### Calculated maximum atomic spin moments for crystals that contain chromium

Maximum atomic spin moments were calculated for 17 crystals that contain chromium with PBEsol in GPAW and are collected below. Note on mean atomic mass: derived from the formula only.

```
crystal      structure  mean atomic mass (u)  max. spin moment of an atom (μB)
Rb3CrCl6        I4/mmm                 52.11                             2.687
NbCrSi4N6        P-3m1                 28.44                             2.758
Cr4AlCuSe8       F-43m                 66.45                             2.753
CaCr2AsP          I4mm                 49.99                             1.179
YCrO3             Pnma                 37.78                             2.620
ZnCrTe2           R-3m                 93.14                             2.993
CrNiBi2O6         P4mm                 62.46                             2.178
SrNbCrPbO6       F-43m                 53.57                             2.510
CrSnO4            Cmmm                 39.12                             1.975
Cr2CuS4       I4_1/amd                 42.25                             2.479
NbCrCN          P4/mmm                 42.73                             2.213
Cr3Fe2O8           R3m                 30.44                             3.548
Cr3Ag2TeSe6      P-62m                 81.10                             0.635
CrCdFeCo         F-43m                 69.80                             2.649
CrInF5            Immm                 37.40                             3.468
HfCr3N4          Pm-3m                 48.81                             2.461
CrCd2O4         I4/mmm                 48.69                             1.430
```

Mean atomic mass and maximum atomic spin moment show no consistent trend here. Of all entries, Cr3Fe2O8 has the largest maximum atomic spin moment and Cr3Ag2TeSe6 the smallest (3.548 μB and 0.635 μB).